Crystals that contain lead: minimum optical phonon frequency, volume per atom and maximum zone-centre phonon frequency without LO shift

Here you will find 11 crystals that contain lead with their minimum optical phonon frequency, volume per atom and maximum zone-centre phonon frequency without LO shift, each value calculated using LDA as implemented in SIESTA.

```
crystal,structure,min. optical phonon at Γ (cm⁻¹),volume per atom (Å³),"max. phonon at Γ, no LO shift (cm⁻¹)"
HgPbS2,R-3m,67,22.3,251
ZnPbS2,Pmmn,-150,20.4,289
Pb3Sb,Pm,13,29.5,90
Sc2Pb2Se5,P-3m1,40,25.0,263
SnPb4Te3S2,C2/m,-38,29.4,191
InPbTe,R-3m,17,36.2,175
SiPbO3,cubic perovskite,158,10.0,581
Ga3Pb2S2,R-3m,-79,21.5,207
SiPbAs2,R3m,34,28.0,441
Li2InPb,Heusler,75,19.4,297
Ba2TiPbO6,Fm-3m,-43,13.8,757
```

The volume per atom spans a range from 10.0 Å³ for SiPbO3 up to 36.2 Å³ for InPbTe, which mark the smallest and largest values in the set. By and large, the volume per atom and the maximum zone-centre phonon frequency without LO shift move in opposite directions here: where the volume per atom is larger, the maximum zone-centre phonon frequency without LO shift is usually lower. A case that breaks the pattern is SiPbAs2. Its volume per atom of 28.0 Å³ is larger than the 21.5 Å³ of Ga3Pb2S2, and yet its maximum zone-centre phonon frequency without LO shift, at 441 cm⁻¹, is higher than the 207 cm⁻¹ of Ga3Pb2S2. Negative values in this phonon table are how imaginary frequencies are listed. If one appears, the crystal is not stable in the structure given here.